Here we collect calculated values of the Debye temperature, longitudinal speed of sound and bulk modulus for 12 crystals that contain hydrogen. Every value comes from PET-OMAD-S calculations run in UPET 0.3.1.

| crystal | structure | elastic Debye temperature (K) | longitudinal speed of sound (km/s) | bulk modulus (GPa) |
|---|---|---|---|---|
| GaHO2 | Pmn2_1 | 717.05 | 7.303 | 154 |
| LuHO2 | Pmn2_1 | 409.16 | 4.817 | 105 |
| Li3HF2 | C2/c | 838.12 | 7.934 | 57 |
| MgWH2O5 | P-1 | 350.01 | 4.414 | 53 |
| Li2HF | C2/m | 886.14 | 8.292 | 51 |
| Ca3Ga3Ge2SnH3 | R3 | 325.63 | 4.449 | 51 |
| NaH | rock salt | 485.76 | 5.680 | 22 |
| K4H3Cl | Pm-3m | 288.93 | 4.566 | 19 |
| K2HCl | P4/mmm | 263.43 | 4.145 | 16 |
| K3NaH4 | Pm-3m | 338.39 | 4.480 | 14 |
| CsRbH2 | P4/mmm | 171.03 | 2.726 | 13 |
| Cs3RbH4 | Pm-3m | 155.09 | 2.292 | 8 |

As a general trend, a crystal with a higher Debye temperature tends to have a higher bulk modulus too. The trend does not hold for Li2HF and LuHO2. Although the Debye temperature of Li2HF is higher (886.14 K against 409.16 K), its bulk modulus of 51 GPa is lower than the 105 GPa of LuHO2. Of the crystals in the table, 3 contain oxygen. Their bulk modulus averages 104 GPa, against 28 GPa for the others.